Calculations with VASP 6.6.1 at the PBE+U level supply the maximum atomic spin moment, band gap on the k-point mesh, volume per atom and formation energy of the 8 crystals that contain manganese assembled in the table. A gap below 0.1 eV counts as zero.

| crystal | structure | max. spin moment of an atom (μB) | gap on the k-point mesh (eV) | volume per atom (Å³) | formation energy (eV/atom) |
|---|---|---|---|---|---|
| MnPd3O4 | Pm-3n | 4.65 | 0.0 | 11.99 | -1.075 |
| Mn2GeO5 | Cmc2_1 | 4.00 | 0.0 | 10.92 | -1.882 |
| Mn6CrBiO12 | Cm | 4.00 | 0.0 | 10.96 | -1.943 |
| Sr3Mn2CrO9 | R3m | 3.01 | 1.0 | 12.47 | -2.496 |
| CaMnB2O6 | R-3 | 3.18 | 1.8 | 10.43 | -2.727 |
| Lu4Mn3O12 | I4/mmm | 3.03 | 0.0 | 11.48 | -2.824 |
| MgMn2F8 | I422 | 3.85 | 3.1 | 12.50 | -2.957 |
| Sr4TaMnO8 | Cmmm | 3.85 | 1.3 | 14.62 | -3.126 |

Taken together, the entries show the band gap on the k-point mesh falling as the formation energy grows in most cases, so that a higher formation energy mostly goes with a smaller band gap on the k-point mesh. One pair that goes against it is Sr3Mn2CrO9 and Lu4Mn3O12. Although Sr3Mn2CrO9 has the higher formation energy, -2.496 eV/atom compared with -2.824 eV/atom, its band gap on the k-point mesh of 1.0 eV is larger than the 0.0 eV of Lu4Mn3O12.